# Calculated distance to the site's neighbours and change in volume per atom for point defects in crystals that contain silver

For 7 point defects in crystals that contain silver, we calculated the distance to the site's neighbours and change in volume per atom with PBEsol, running the unnamed code. Here is what came out.

```
crystal        crystal structure                      defect  mean distance to neighbours (Å)  change in volume (%)
Ag4I3Br                     P3m1  Se-doped, cell of 32 atoms                           2.5117                 -2.04
Ag2HgSiTe2Se2                 C2  Cu-doped, cell of 32 atoms                           2.5250                 -2.17
In3AgP2Te2                 P-4m2                      25% Ge                           2.5947                  1.00
AgGaS2                     I-42d  Pb-doped, cell of 64 atoms                           2.6491                  1.61
Cu3Ag3Sn2                     Pm                      25% In                           2.8716                 -0.66
Li4Ag2PbBi                   R3m  In-doped, cell of 32 atoms                           2.9267                  2.03
GaCd2AgTe4                 I-42m  Pb-doped, cell of 32 atoms                           2.9707                  2.43
```

- As a rough rule here, the larger the distance to the site's neighbours, the larger the change in volume per atom.
- The trend does not hold for Cu-doped Ag2HgSiTe2Se2 compared with Se-doped Ag4I3Br. With 2.5250 Å against 2.5117 Å, Cu-doped Ag2HgSiTe2Se2 has the larger distance to the site's neighbours, but its change in volume per atom of -2.17 % is smaller than that of Se-doped Ag4I3Br, which is -2.04 %.
- Of the crystals in the table, Pb-doped GaCd2AgTe4 has the largest distance to the site's neighbours, at 2.9707 Å, and Se-doped Ag4I3Br the smallest, at 2.5117 Å.